### Band gap, effective electron mass and effective hole mass of crystals of space group P3m1 that contain selenium

The following table gives band gap, effective electron mass and effective hole mass for 10 crystals of space group P3m1 that contain selenium, as calculated by GPAW 26.7.0 at the revPBE level. Structure relaxation was carried out with PBE prior to the calculations reported here. Mean atomic mass is derived from the formula, not from the calculations.

```
crystal      band gap (eV)  electron mass (mₑ)  hole mass (mₑ)  mean atomic mass (u)
Zn6TeSe5               0.5               0.095           0.294                 76.23
Pb6TeSe5               0.9               0.230           0.335                147.14
Zn2Cd2SeS3             1.2               0.132           0.345                 66.34
Zn3CdSe2S2             0.8               0.119           0.364                 66.33
Zn2Be2SeS3             2.1               0.238           0.423                 40.49
Mg2Zn2SeS3             1.8               0.196           0.446                 44.32
Mg3Zn2CdSe6            1.3               0.137           0.479                 65.83
Mg6TeSe5               1.7               0.204           0.541                 55.69
CdPbSeS                1.2               0.288           0.899                107.66
Cd3Sn3Se5S             0.6               0.818           0.903                 93.36
```

- The largest value of effective hole mass belongs to Cd3Sn3Se5S (0.903 mₑ), the smallest to Zn6TeSe5 (0.294 mₑ).
- A larger effective electron mass mostly goes with a larger effective hole mass.
- One exception: effective electron mass is 0.230 mₑ for Pb6TeSe5 and 0.137 mₑ for Mg3Zn2CdSe6, while effective hole mass is 0.335 mₑ for Pb6TeSe5 and 0.479 mₑ for Mg3Zn2CdSe6, so the effective hole mass of Pb6TeSe5 is smaller despite its larger effective electron mass.